The table below lists the density of states near the Fermi level, mean nearest-neighbour distance, density and formation energy of 9 crystals of space group P-4m2, all calculated with PBEsol in VASP.

```
crystal        DOS within 0.2 eV of the Fermi level (states/eV per atom)  mean nearest-neighbour distance (Å)  density (g/cm³)  formation energy (eV/atom)
Zr2ZnCuSi4                                                          0.15                                2.570              5.7                       -0.60
Ti2ZnCuSi4                                                          0.20                                2.519              5.2                       -0.51
Ca2Ge3Pb3                                                           0.36                                3.200              7.9                       -0.27
KCrCuN2                                                             0.36                                2.126              4.1                       -0.10
LuMgAl3In3                                                          0.43                                3.010              6.3                       -0.14
Ti2CuAuSi4                                                          0.47                                2.570              6.9                       -0.48
Gd2AuSn4                                                            0.52                                2.946              9.2                       -0.60
Ti2MnAl2FeCu2                                                       0.74                                2.540              6.4                       -0.28
Fe3Co3Pt2                                                           1.06                                2.559             12.6                       -0.07
```

The highest density of states near the Fermi level in the table belongs to Fe3Co3Pt2 (1.06 states/eV per atom), while Zr2ZnCuSi4 has the lowest (0.15 states/eV per atom). A higher density of states near the Fermi level usually goes together with a higher density in this table. A case that does not fit is that of KCrCuN2 and Zr2ZnCuSi4. The density of states near the Fermi level is 0.36 states/eV per atom for KCrCuN2 and 0.15 states/eV per atom for Zr2ZnCuSi4, and the density is 4.1 g/cm³ and 5.7 g/cm³, so the crystal with the higher density of states near the Fermi level here has the lower density. The mean density of states near the Fermi level is 0.27 states/eV per atom among the 3 crystals that contain silicon and 0.58 states/eV per atom among those that do not.